### Calculated bulk modulus and Young's modulus of crystals that contain magnesium

The following table gives the calculated bulk modulus and Young's modulus for each of 8 crystals that contain magnesium. All values were obtained with PET-OMat-S in UPET 0.3.1.

```
crystal              bulk modulus (GPa)  Young's modulus (GPa)
MgZnPb2Te4 (Cm)                   30.82                     33
CaMg2CdI2N2 (Cmm2)                38.63                     34
LiMg2 (P6_3/mmc)                  26.82                     43
CaMg2Al2 (Cm)                     38.28                     46
MgZn3C4N8 (C2)                    66.96                     55
Mg2Pb3Se2S3 (R3m)                 53.48                     70
Mg3Mn2CdO6 (Cm)                  103.44                     91
MgCo6Si2Ge4 (P-6m2)              160.95                    215
```

A higher bulk modulus is generally accompanied by a higher Young's modulus in this table. The tendency does not hold in every case. Compare MgZnPb2Te4 and LiMg2: the former has the higher bulk modulus (30.82 GPa against 26.82 GPa), but its Young's modulus is lower (33 GPa against 43 GPa). Of the crystals in the table, MgCo6Si2Ge4 has the highest Young's modulus, at 215 GPa, and MgZnPb2Te4 the lowest, at 33 GPa.